# Transverse speed of sound, elastic constant C11 and elastic constant C44 of crystals that contain cobalt

For 10 crystals that contain cobalt, the transverse speed of sound, elastic constant C11 and elastic constant C44 were calculated with PET-OMat-S using UPET. The results are given in the table. Unlike the other columns, the mean atomic mass was derived from the formula.

```json
[
  {"crystal": "CrCo2Si (Heusler)", "transverse speed of sound (km/s)": 3.331, "C11 (GPa)": 264.0, "C44 (GPa)": 141, "mean atomic mass (u)": 49.5},
  {"crystal": "Co7Pt (Fm-3m)", "transverse speed of sound (km/s)": 2.944, "C11 (GPa)": 245.9, "C44 (GPa)": 136, "mean atomic mass (u)": 76.0},
  {"crystal": "CoRu4 (P-3m1)", "transverse speed of sound (km/s)": 3.672, "C11 (GPa)": 492.3, "C44 (GPa)": 134, "mean atomic mass (u)": 92.6},
  {"crystal": "AlCo4W (F-43m)", "transverse speed of sound (km/s)": 3.037, "C11 (GPa)": 324.4, "C44 (GPa)": 113, "mean atomic mass (u)": 74.4},
  {"crystal": "NbCo4W (P-6m2)", "transverse speed of sound (km/s)": 2.931, "C11 (GPa)": 378.6, "C44 (GPa)": 77, "mean atomic mass (u)": 85.4},
  {"crystal": "Li2VCo3O8 (R3m)", "transverse speed of sound (km/s)": 3.831, "C11 (GPa)": 241.6, "C44 (GPa)": 62, "mean atomic mass (u)": 26.4},
  {"crystal": "CoNiCu2 (P3m1)", "transverse speed of sound (km/s)": 2.695, "C11 (GPa)": 277.1, "C44 (GPa)": 52, "mean atomic mass (u)": 61.2},
  {"crystal": "LiInCo4Se8 (F-43m)", "transverse speed of sound (km/s)": 1.655, "C11 (GPa)": 79.0, "C44 (GPa)": 23, "mean atomic mass (u)": 70.7},
  {"crystal": "CoNi2Sn6 (I4/mmm)", "transverse speed of sound (km/s)": 1.894, "C11 (GPa)": 116.2, "C44 (GPa)": 22, "mean atomic mass (u)": 98.7},
  {"crystal": "Li6CoSb2 (P-62m)", "transverse speed of sound (km/s)": 2.008, "C11 (GPa)": 62.0, "C44 (GPa)": 6, "mean atomic mass (u)": 38.2}
]
```

Among the listed crystals, the transverse speed of sound is highest for Li2VCo3O8 (3.831 km/s) and lowest for LiInCo4Se8 (1.655 km/s). In general, the transverse speed of sound is higher where the elastic constant C44 is higher. Compared with Li2VCo3O8, Co7Pt has a higher elastic constant C44 (136 GPa against 62 GPa) and nevertheless a lower transverse speed of sound (2.944 km/s against 3.831 km/s).